For 12 crystals that contain nitrogen, the table gives minimum direct gaps. Everything in it was computed with HSE03 in VASP. Structural relaxation was done separately, with LDA, before any of these values were calculated. The mean atomic mass is taken from the formula, not from any of the calculations.

| crystal | minimum direct gap (eV) | mean atomic mass (u) |
|---|---|---|
| Si2GeN4 (P2_1/m) | 5.23 | 26 |
| Al3GaIn2N6 (P3m1) | 3.45 | 39 |
| Sc2Al3GaN6 (P3m1) | 2.92 | 27 |
| ScInN2 (P3m1) | 2.41 | 47 |
| Al5BPN5 (P3m1) | 2.30 | 21 |
| B2PN (R3m) | 2.17 | 17 |
| Y2Al3GaN6 (P3m1) | 2.14 | 34 |
| Y3In5N8 (Cmm2) | 1.93 | 60 |
| InBN2 (P3m1) | 1.75 | 38 |
| GaInN2 (P3m1) | 1.34 | 53 |
| B3AsPN (P3m1) | 0.97 | 25 |
| Y3Sc5N8 (Cmm2) | 0.71 | 38 |

The minimum direct gap ranges from 0.71 eV for Y3Sc5N8 up to 5.23 eV for Si2GeN4. The minimum direct gap and the mean atomic mass don't appear to be related in any obvious way here.